The density and mean nearest-neighbour distance shown here were calculated for 10 crystals that contain fluorine with UPET 0.3.1 at the PET-OMAD-S level.

```
crystal            structure  density (g/cm³)  mean nearest-neighbour distance (Å)
NaMgF3      cubic perovskite             2.90                               2.1172
KBrF4                 I4/mcm             3.04                               2.0593
CsKF2                 P4/mmm             3.76                               2.8392
Li4Cl3F                Pm-3m             2.18                               2.4420
ScZn2Se3F              P-6m2             5.97                               2.4855
Mg3ZnF8                 Immm             3.60                               1.9978
Li6H5F                  C2/m             1.15                               1.9816
Na2IF                 P4/mmm             3.15                               2.8876
Ti4Pb2O9F2              C2/m             6.25                               1.9828
Na2BrF                P4/mmm             2.90                               2.7264
```

Compared crystal by crystal, mean nearest-neighbour distance and density follow no recognizable pattern.